### A table of outward shift of the neighbours and defect formation energy for point defects in crystals that contain zinc

I ran r2SCAN calculations in the unnamed plane-wave code for 14 point defects in crystals that contain zinc, and the table below gives the outward shift of the neighbours and defect formation energy that came out of them.

```
crystal	crystal structure	defect	mean outward shift of neighbours (Å)	defect formation energy (eV)
Mg2ZnHgO4	Amm2	Zn-on-Hg antisite, cell of 32 atoms	-0.2	-2.905
Mg2ZnO3	P-3m1	O vacancy (next to 3 Mg and 3 Zn), cell of 23 atoms	0.0	5.793
Zn2CdS3	I-4m2	S vacancy (next to 4 Zn), cell of 29 atoms	-0.2	4.192
Mn6ZnGeN2	P4/mmm	N vacancy, cell of 39 atoms	-0.1	1.590
Li2ZnSeO	P4/mmm	O vacancy, cell of 39 atoms	0.0	4.631
Zn3Cd4SeS6	R3m	Cd vacancy (site 2 of 4), cell of 41 atoms	-0.2	4.239
Zn2In2CdO6	R3m	In-on-Cd antisite, cell of 44 atoms	-0.1	-0.757
Ca3ZnCu2O6	P2/m	Zn-on-Cu antisite, cell of 24 atoms	0.0	-0.785
Zn2CdHg3Se3S3	P31m	S-on-Se antisite, cell of 36 atoms	-0.1	-0.099
MgZn2Te3	Cm	Mg vacancy (site 1 of 2), cell of 35 atoms	-0.2	3.810
MgZnO2	Cmmm	O vacancy (site 1 of 2), cell of 31 atoms	-0.1	5.228
ZnNiCu2	P4/mmm	Zn-on-Ni antisite, cell of 32 atoms	0.0	0.333
Zn3CdHg3Te7	R3m	Hg-on-Zn antisite (site 1 of 3), cell of 42 atoms	0.1	0.629
MgZnCdO3	P3m1	Mg vacancy (site 1 of 2), cell of 35 atoms	0.4	8.627
```

No crystal in the table has a defect formation energy above that of the Mg vacancy in MgZnCdO3, which is 8.627 eV, or below that of the Zn-on-Hg antisite in Mg2ZnHgO4, which is -2.905 eV. The outward shift of the neighbours and the defect formation energy do not seem to be connected in any obvious way here. Averaged over the 3 crystals that contain mercury, the defect formation energy is -0.792 eV, compared with 3.355 eV for the rest. Each defect is neutral, and its energy is for atoms exchanged with the pure elements.